### The change in volume per atom and distance to the site's neighbours of point defects in crystals that contain oxygen

For this exercise, the change in volume per atom and distance to the site's neighbours of 18 point defects in crystals that contain oxygen were calculated with PET-OMat-S, using UPET, and collected in the table below.

| crystal | crystal structure | defect | change in volume (%) | mean distance to neighbours (Å) |
|---|---|---|---|---|
| Li2PNO2 | Cmc2_1 | Ge-doped, cell of 36 atoms | 3.7 | 1.800 |
| SnSiO4 | Cmmm | N-doped, cell of 24 atoms | 1.0 | 1.804 |
| Zn2In2CdO6 | R3m | Al-doped, cell of 44 atoms | -0.8 | 1.830 |
| NbVO5 | Cc | 3.33% N | 0.2 | 1.843 |
| BPO4 | I-4 | Ge-doped, cell of 30 atoms | 9.6 | 1.891 |
| Re2WO9 | P4/mmm | 5.56% N | 0.8 | 1.893 |
| SrCuO2 | P4/mmm | Ga-doped, cell of 32 atoms | 0.9 | 1.941 |
| ZnCdW2O8 | P2 | V-doped, cell of 24 atoms | -1.9 | 1.941 |
| ZnO | R3m | 25% N | -0.5 | 1.994 |
| BaSrTiSnO6 | I-4 | Sb-doped, cell of 40 atoms | 1.2 | 2.013 |
| LaAlO3 | R-3c | 12.5% P | 2.5 | 2.025 |
| Ta2O5 | Cmmm | 25% Sn | 2.6 | 2.074 |
| CaPtB2O6 | R-3 | In-doped, cell of 40 atoms | 1.9 | 2.173 |
| KLaO2 | R-3m | 14.3% Zr | -3.3 | 2.180 |
| ScInO3 | R3c | Zn-doped, cell of 40 atoms | -0.6 | 2.218 |
| Mg2CoO4 | spinel | Na-doped, cell of 28 atoms | 2.0 | 2.252 |
| Al4SnO8 | C2/m | 25% Pb | 14.4 | 2.381 |
| Ti2MnNiO6 | R3 | Au-doped, cell of 40 atoms | 1.8 | 2.525 |

Knowing the change in volume per atom of a crystal in this set did not tell us much about its distance to the site's neighbours. Averaged over the 3 crystals that contain tin, the change in volume per atom was 5.5 %. The remaining crystals averaged 1.3 %. Of all entries, Al4SnO8 with 25% Pb had the largest change in volume per atom (14.4 %) and KLaO2 with 14.3% Zr the smallest change in volume per atom (-3.3 %).